Here are effective hole mass, volume per atom and density of 9 crystals of three elements. Every number comes from a PBEsol calculation in SIESTA.

| crystal | structure | hole mass (mₑ) | volume per atom (Å³) | density (g/cm³) |
|---|---|---|---|---|
| AlIn2As3 | Imm2 | 0.07 | 26.56 | 5.02 |
| Cd5Te3Se2 | I-4m2 | 0.14 | 31.91 | 5.74 |
| Ba3Bi2O6 | I4/mmm | 0.18 | 19.27 | 7.25 |
| NaNbS3 | R3c | 0.80 | 21.07 | 3.34 |
| CaZn5O6 | P3m1 | 0.86 | 12.57 | 5.10 |
| MgSn3O4 | P-1 | 1.10 | 17.47 | 5.28 |
| RbLaO2 | R-3m | 1.17 | 19.20 | 5.54 |
| HfSiO4 | Cmmm | 1.61 | 10.14 | 7.38 |
| AlGaO3 | C2/m | 3.62 | 9.94 | 4.83 |

There is an inverse tendency between volume per atom and effective hole mass. Where the volume per atom is larger, the effective hole mass is mostly smaller. Compare RbLaO2 with CaZn5O6: volume per atom 19.20 Å³ against 12.57 Å³, so RbLaO2 has the larger volume per atom. Its effective hole mass, 1.17 mₑ, is still larger than the 0.86 mₑ of CaZn5O6.